What follows are calculated mean nearest-neighbour distance and band gap for 9 crystals that contain bromine. I did the calculations in SIESTA at the optB88-vdW level. I added the mean atomic mass for comparison, but it comes straight from the formula rather than from the calculations.

| crystal | mean nearest-neighbour distance (Å) | band gap (eV) | mean atomic mass (u) |
|---|---|---|---|
| K5Br2Cl3 (Immm) | 3.159 | 4.67 | 46.2 |
| Rb5Br2Cl3 (Immm) | 3.311 | 4.47 | 69.3 |
| Cs5Br2Cl3 (Immm) | 3.478 | 4.42 | 93.1 |
| Na5Br2Cl3 (Immm) | 2.847 | 4.40 | 38.1 |
| SrSnBr4 (P4/nmm) | 2.994 | 2.23 | 87.7 |
| Cs2AgBiBr6 (Fm-3m) | 3.067 | 1.29 | 106.2 |
| Cs2AgAuBr3Cl3 (Fmm2) | 2.749 | 0.00 | 91.7 |
| NiSBr (Pmmn) | 2.324 | 0.00 | 56.9 |
| NaYAsBr (P4/mmm) | 2.890 | 0.00 | 66.7 |

I get the largest mean nearest-neighbour distance for Cs5Br2Cl3 (3.478 Å) and the smallest mean nearest-neighbour distance for NiSBr (2.324 Å). Where the band gap is larger, the mean nearest-neighbour distance is mostly larger as well. K5Br2Cl3 and Cs5Br2Cl3 don't fit the trend. Although K5Br2Cl3 has the larger band gap (4.67 eV versus 4.42 eV), its mean nearest-neighbour distance is smaller: 3.159 Å against 3.478 Å. Going down the group, the mean nearest-neighbour distance rises at every step: Na5Br2Cl3 2.847 Å, K5Br2Cl3 3.159 Å, Rb5Br2Cl3 3.311 Å, Cs5Br2Cl3 3.478 Å.